# Calculated density and mean nearest-neighbour distance for crystals that contain carbon

Below are density and mean nearest-neighbour distance for 11 crystals that contain carbon. The values come from r2SCAN calculations run in VASP. The mean atomic mass is not a calculated result. It follows from the formula. Not all of these crystals need be possible to make, and such calculations do not settle it. Some exist only on paper.

<table>
<tr><th>crystal</th><th>structure</th><th>mean atomic mass (u)</th><th>density (g/cm³)</th><th>mean nearest-neighbour distance (Å)</th></tr>
<tr><td>HfSi2C3</td><td>I-4m2</td><td>45</td><td>6.19</td><td>1.953</td></tr>
<tr><td>Si22SnC</td><td>P1</td><td>31</td><td>2.65</td><td>2.261</td></tr>
<tr><td>Si4GeSnC2</td><td>Pm</td><td>41</td><td>4.14</td><td>1.979</td></tr>
<tr><td>Ta6AlSiC4</td><td>P-6m2</td><td>99</td><td>12.61</td><td>2.291</td></tr>
<tr><td>Ge3Sn2Pb2C</td><td>R3m</td><td>110</td><td>6.76</td><td>2.515</td></tr>
<tr><td>V4AsPC2</td><td>P-6m2</td><td>42</td><td>6.07</td><td>2.167</td></tr>
<tr><td>LuYRu6C4</td><td>P6/mmm</td><td>77</td><td>10.21</td><td>2.265</td></tr>
<tr><td>LuNi2B2C</td><td>I4/mmm</td><td>54</td><td>8.65</td><td>1.841</td></tr>
<tr><td>VC</td><td>rock salt</td><td>31</td><td>5.86</td><td>2.074</td></tr>
<tr><td>Ta3Ge2PbC2</td><td>Cmm2</td><td>115</td><td>9.57</td><td>2.257</td></tr>
<tr><td>ZrSi2C3</td><td>P3m1</td><td>31</td><td>4.13</td><td>1.934</td></tr>
</table>

The table shows a tendency: a higher density goes mostly with a higher mean atomic mass. Against the trend, Ta6AlSiC4 has a higher density than Ta3Ge2PbC2, 12.61 g/cm³ against 9.57 g/cm³, and a mean atomic mass that is lower, 99 u against 115 u. More room per atom explains why Ta3Ge2PbC2 falls below Ta6AlSiC4 in density. The volume per atom is 19.94 Å³ for Ta3Ge2PbC2 and 13.04 Å³ for Ta6AlSiC4. With density equal to mean atomic mass over volume per atom, this outweighs the heavier atoms of Ta3Ge2PbC2. Of the crystals listed, 3 contain tin. For them the density averages 4.52 g/cm³. The remaining crystals average 7.91 g/cm³. 12.61 g/cm³ for Ta6AlSiC4 is the highest density listed. The lowest is 2.65 g/cm³, for Si22SnC.